### Calculated bulk modulus, net spin moment per atom and shear modulus for crystals of three elements

Below are the bulk modulus, net spin moment per atom and shear modulus of 7 crystals of three elements. They were calculated with Quantum ESPRESSO 7.5, using PBEsol. Mean atomic masses were taken from the formulas and did not come from the calculations.

```json
[
  {"crystal": "Cs2MnF6", "structure": "Fm-3m", "bulk modulus (GPa)": 17.57, "mean atomic mass (u)": 48, "net moment per atom (μB)": 0.33, "shear modulus (GPa)": 7.0},
  {"crystal": "KMnSb", "structure": "P4/nmm", "bulk modulus (GPa)": 26.80, "mean atomic mass (u)": 72, "net moment per atom (μB)": 0.00, "shear modulus (GPa)": 16.7},
  {"crystal": "MgCoF4", "structure": "Cmmm", "bulk modulus (GPa)": 104.35, "mean atomic mass (u)": 27, "net moment per atom (μB)": 0.50, "shear modulus (GPa)": 41.0},
  {"crystal": "MgFeF4", "structure": "Cmmm", "bulk modulus (GPa)": 105.00, "mean atomic mass (u)": 26, "net moment per atom (μB)": 0.67, "shear modulus (GPa)": 36.1},
  {"crystal": "Al2CoCu", "structure": "P4/mmm", "bulk modulus (GPa)": 164.28, "mean atomic mass (u)": 44, "net moment per atom (μB)": 0.00, "shear modulus (GPa)": 70.8},
  {"crystal": "VNiSi", "structure": "half-Heusler", "bulk modulus (GPa)": 179.74, "mean atomic mass (u)": 46, "net moment per atom (μB)": 0.29, "shear modulus (GPa)": 79.8},
  {"crystal": "AlFe3H", "structure": "Pm-3m", "bulk modulus (GPa)": 201.00, "mean atomic mass (u)": 39, "net moment per atom (μB)": 1.22, "shear modulus (GPa)": 70.4}
]
```

Crystals with a larger net spin moment per atom mostly had a lower mean atomic mass. Cs2MnF6 and Al2CoCu did not follow this tendency. Cs2MnF6 had the larger net spin moment per atom of the two (0.33 μB against 0.00 μB), but its mean atomic mass of 48 u was higher than the 44 u of Al2CoCu.